The table below collects the outward shift of the neighbours and maximum shift of a host atom of 15 point defects in crystals that contain bromine, all of which were calculated with MACE-MPA-0 in MACE 0.3.16.

| crystal | crystal structure | defect | mean outward shift of neighbours (Å) | max. shift of a host atom (Å) |
|---|---|---|---|---|
| Li6PBrO5 | F-43m | P vacancy, cell of 51 atoms | -0.02 | 0.038 |
| K2PtBr4 | P4/mmm | Pt-on-Br antisite, +2.4% biaxial strain in the (001) plane, cell of 28 atoms | -0.05 | 0.103 |
| Na4BrCl3 | Immm | Cl vacancy (site 1 of 2), −0.75% biaxial strain in the (100) plane, cell of 31 atoms | 0.12 | 0.139 |
| CsAuBr3 | I4/mmm | Cs vacancy, cell of 29 atoms | 0.07 | 0.145 |
| Sr2BBrN2 | R-3m | N vacancy, cell of 23 atoms | -0.14 | 0.158 |
| Li6BrClO2 | P4/mmm | O vacancy, cell of 29 atoms | 0.17 | 0.178 |
| Cu3AgBr4 | P-42m | Cu-on-Ag antisite, −2% biaxial strain in the (001) plane, cell of 32 atoms | -0.20 | 0.202 |
| NaLiBrCl | R3m | Li vacancy, cell of 27 atoms | 0.16 | 0.219 |
| Sc2PBr3 | P4/mmm | P-on-Br antisite (2-fold site), cell of 24 atoms | -0.12 | 0.220 |
| Cs2Rb2BrCl3 | Pmm2 | Cs vacancy (site 2 of 2), +0.8% biaxial strain in the (100) plane, cell of 31 atoms | -0.02 | 0.232 |
| CsKBr2 | R-3m | K vacancy, cell of 27 atoms | 0.33 | 0.358 |
| NaAg3Br2Cl2 | P4mm | Cl vacancy (next to 2 Ag and 4 Na), cell of 31 atoms | 0.15 | 0.398 |
| Rb2PtBr6 | Fm-3m | Pt vacancy, cell of 35 atoms | 0.65 | 0.651 |
| Cu6As2P3Br3 | R3 | As vacancy (site 1 of 2), cell of 27 atoms | -0.47 | 2.039 |
| RbMgHBr2 | Pmmm | Mg vacancy, cell of 29 atoms | -0.01 | 2.532 |

For the crystals considered here, knowing the outward shift of the neighbours says little about the maximum shift of a host atom, as no consistent relation between them can be seen. Taken as a group, the 3 crystals that contain phosphorus show a mean outward shift of the neighbours of -0.20 Å, compared with 0.10 Å for the others. Of all the crystals listed, the Pt vacancy in Rb2PtBr6 shows the largest outward shift of the neighbours (0.65 Å), while the smallest outward shift of the neighbours belongs to the As vacancy in Cu6As2P3Br3 (-0.47 Å).